**Computed Debye temperature and bulk modulus of selected crystals of space group P4/mmm**

The table lists the Debye temperature and bulk modulus of 8 crystals of space group P4/mmm. All values were calculated with PET-OMAD-S in UPET.

| crystal | elastic Debye temperature (K) | bulk modulus (GPa) |
|---|---|---|
| HfTiN2 | 599.6 | 274.98 |
| TiNb2Ru3 | 355.4 | 230.29 |
| HfGeN2 | 457.9 | 214.34 |
| CaMg2AsN | 542.9 | 81.94 |
| Y2BiAs | 258.8 | 64.16 |
| InBi | 103.7 | 46.59 |
| Li4SeS | 446.5 | 37.67 |
| RbKH2 | 242.4 | 14.29 |

The bulk modulus ranges from 14.29 GPa for RbKH2 to 274.98 GPa for HfTiN2. The Debye temperature and the bulk modulus tend to rise together. This holds for most, though not necessarily all, entries. CaMg2AsN and TiNb2Ru3 go against this tendency. CaMg2AsN has the higher Debye temperature, 542.9 K against 355.4 K. Yet its bulk modulus is lower, 81.94 GPa against 230.29 GPa. Split the table into the 3 crystals that contain nitrogen and the others. The mean bulk modulus is 190.42 GPa in the first group. It is 78.60 GPa in the second.